## Maximum atomic spin moment and density of states near the Fermi level of films that contain aluminium

Calculations with r2SCAN in VASP gave maximum atomic spin moment and density of states near the Fermi level for 6 films that contain aluminium, as tabulated below. Geometries come from an earlier relaxation with PBE.

```
crystal	crystal structure	film	max. spin moment of an atom (μB)	DOS within 0.2 eV of the Fermi level (states/eV per atom)
Al2Fe3Ru3(110)	–	8 Å, Ru at the surface	2.76	0.8
AlFe(110)	CsCl type	8.2 Å	2.62	0.6
Al2CoPtRu2(110)	P4mm	8.2 Å	1.84	0.6
AlFe3(110)	–	8 Å, Fe at the surface	2.83	0.8
VAl3(100)	I4/mmm	5.7 Å	1.76	0.5
Al2CoPt(110)	P4/mmm	8.5 Å	1.15	0.3
```

The 3 entries that contain iron have an average density of states near the Fermi level of 0.7 states/eV per atom, compared with 0.5 states/eV per atom for all other entries. The table shows a tendency for maximum atomic spin moment to be larger where density of states near the Fermi level is higher.